## Calculated effective electron mass, volume per atom, formation energy and effective hole mass of crystals that contain silver

The table lists the effective electron mass, volume per atom, formation energy and effective hole mass of 13 crystals that contain silver, calculated with r2SCAN in the unnamed plane-wave code.

<table>
<tr><th>crystal</th><th>structure</th><th>electron mass (mₑ)</th><th>volume per atom (Å³)</th><th>formation energy (eV/atom)</th><th>hole mass (mₑ)</th></tr>
<tr><td>KNa2AgO2</td><td>I4mm</td><td>0.708</td><td>18.2</td><td>-1.105</td><td>2.129</td></tr>
<tr><td>TaNbAg2O6</td><td>R-3</td><td>0.476</td><td>12.1</td><td>-2.151</td><td>1.773</td></tr>
<tr><td>AlGaAg2O4</td><td>P-3m1</td><td>0.597</td><td>11.5</td><td>-1.796</td><td>1.041</td></tr>
<tr><td>GaAg2BSe3S</td><td>P1</td><td>0.158</td><td>21.0</td><td>-0.376</td><td>0.760</td></tr>
<tr><td>Al3AgAsPTe2</td><td>I2_12_12_1</td><td>0.391</td><td>25.9</td><td>-0.518</td><td>0.669</td></tr>
<tr><td>Li5AgTe3</td><td>P-62m</td><td>0.538</td><td>25.7</td><td>-0.783</td><td>0.568</td></tr>
<tr><td>ScAgS2</td><td>P3m1</td><td>0.926</td><td>20.9</td><td>-1.453</td><td>0.481</td></tr>
<tr><td>CuAg3SO</td><td>R3m</td><td>0.512</td><td>19.9</td><td>-0.200</td><td>0.459</td></tr>
<tr><td>TlAgTe</td><td>Cmcm</td><td>0.132</td><td>28.8</td><td>-0.251</td><td>0.396</td></tr>
<tr><td>AgAuO</td><td>Cmme</td><td>0.492</td><td>17.7</td><td>-0.122</td><td>0.393</td></tr>
<tr><td>AlInAg2Te4</td><td>I-4</td><td>0.110</td><td>32.4</td><td>-0.407</td><td>0.259</td></tr>
<tr><td>CdAg2SnTe3S</td><td>Cm</td><td>0.067</td><td>31.3</td><td>-0.304</td><td>0.204</td></tr>
<tr><td>ZnCuAgSiTe4</td><td>I-4</td><td>0.083</td><td>28.2</td><td>-0.210</td><td>0.180</td></tr>
</table>

The volume per atom ranges from 11.5 Å³ for AlGaAg2O4 to 32.4 Å³ for AlInAg2Te4. Effective electron mass and volume per atom tend to run opposite ways: a larger effective electron mass mostly means a smaller volume per atom. The tendency fails for ScAgS2 compared with TaNbAg2O6: effective electron mass 0.926 mₑ against 0.476 mₑ, yet volume per atom 20.9 Å³ against 12.1 Å³, so its volume per atom is larger despite its larger effective electron mass. Mean volume per atom: 28.7 Å³ for the 6 crystals that contain tellurium, 17.3 Å³ for the rest.